**Computed band gap, volume per atom and density of selected crystals that contain sodium**

The table lists the band gap, volume per atom and density of 13 crystals that contain sodium, calculated with r2SCAN in the unnamed plane-wave code. Values of the mean atomic mass were obtained from the formula, not from the calculations.

| crystal | band gap (eV) | volume per atom (Å³) | density (g/cm³) | mean atomic mass (u) |
|---|---|---|---|---|
| NaCu (CsCl type) | 0.00 | 19.09 | 3.76 | 43.3 |
| NaGeI3 (cubic perovskite) | 0.47 | 40.85 | 3.87 | 95.3 |
| NaFeN (P6_3mc) | 0.55 | 12.42 | 4.14 | 30.9 |
| NaSnF3 (cubic perovskite) | 1.12 | 19.89 | 3.32 | 39.7 |
| NaNbO3 (cubic perovskite) | 2.09 | 12.31 | 4.42 | 32.8 |
| NaPbF3 (cubic perovskite) | 2.35 | 21.67 | 4.40 | 57.4 |
| Na3OF (Pm-3m) | 2.48 | 16.43 | 2.10 | 20.8 |
| BaNaBr3 (cubic perovskite) | 3.64 | 49.08 | 2.71 | 80.0 |
| NaH (NiAs type) | 4.00 | 13.91 | 1.43 | 12.0 |
| NaI (P6_3/mmc) | 4.19 | 41.03 | 3.03 | 74.9 |
| Cs2NaScCl6 (Fm-3m) | 4.39 | 29.05 | 3.12 | 54.6 |
| NaI (I4/mmm) | 4.40 | 33.90 | 3.67 | 74.9 |
| NaCl (rock salt) | 5.97 | 22.04 | 2.20 | 29.2 |

With 49.08 Å³, the volume per atom of BaNaBr3 is the largest in the set. With 12.31 Å³, that of NaNbO3 is the smallest. The volume per atom tends to increase with the mean atomic mass: crystals whose mean atomic mass is higher mostly have a larger volume per atom. Compared with NaCl, NaCu has a higher mean atomic mass (43.3 u against 29.2 u) and nevertheless a smaller volume per atom (19.09 Å³ against 22.04 Å³). The same deviation occurs for NaNbO3 relative to Na3OF. The higher mean atomic mass belongs to NaNbO3 (32.8 u vs. 20.8 u), but its volume per atom is smaller (12.31 Å³ vs. 16.43 Å³). Grouping the table by whether the crystals contain iodine gives a mean volume per atom of 38.59 Å³ for those 3 crystals and 21.59 Å³ for the others.